This table holds calculated shear modulus, volume per atom and density for 8 crystals that contain silver. The calculations used MACE-MPA-0 and were run in MACE 0.3.16.

```
crystal,structure,shear modulus (GPa),volume per atom (Å³),density (g/cm³)
ScGaAg2S4,I-42m,13,23.4,4.1
NiCuAg4Sb2,Pmm2,15,18.0,9.2
CuAg5Sn2,Pmm2,18,18.6,9.4
InAg6Sn,P-6m2,20,19.3,9.5
Ni3Ag2Sn2,C2/m,22,17.7,8.4
Ti6AgIr,Pm-3,25,16.0,7.6
NiCu4AgSn2,Amm2,32,15.0,9.1
In2Ni3Ag,P-6m2,41,17.2,8.2
```

- In2Ni3Ag and ScGaAg2S4 mark the two ends of the shear modulus range. The value is 41 GPa for In2Ni3Ag and 13 GPa for ScGaAg2S4.
- Where the shear modulus is higher, the volume per atom is mostly smaller.
- InAg6Sn and NiCuAg4Sb2 go against this tendency. InAg6Sn has the higher shear modulus of the two (20 GPa against 15 GPa). Yet its volume per atom is larger: 19.3 Å³ against 18.0 Å³.
- Of the crystals listed, 4 contain nickel. Their mean shear modulus is 28 GPa, against 19 GPa for the others.